The table below lists the distance to the site's neighbours, density of states near the Fermi level and change in volume per atom of 7 point defects in crystals that contain germanium, all calculated with r2SCAN in VASP 6.6.1.

| crystal | crystal structure | defect | mean distance to neighbours (Å) | DOS within 0.4 eV of the Fermi level (states/eV per atom) | change in volume (%) |
|---|---|---|---|---|---|
| Si3Ge3SnC | Pmm2 | Ga-doped, cell of 32 atoms | 2.47 | 0.135 | -2.483 |
| Ge4Sn | Imm2 | 12.5% As | 2.48 | 0.175 | 1.702 |
| Si3Ge4C | P3m1 | Sn-doped, cell of 32 atoms | 2.49 | 0.103 | 2.068 |
| Ge | Pm-3m | Si-doped, cell of 32 atoms | 2.59 | 0.436 | -0.489 |
| WMoSi3Ge | Cm | 25% Ga | 2.66 | 0.207 | 0.005 |
| Mo3Ge | Pm-3n | 12.5% Ga | 2.76 | 0.478 | -0.020 |
| TiSiGe | Imm2 | 11.1% Al | 2.77 | 0.487 | 0.237 |

As far as this table goes, change in volume per atom and density of states near the Fermi level appear unrelated.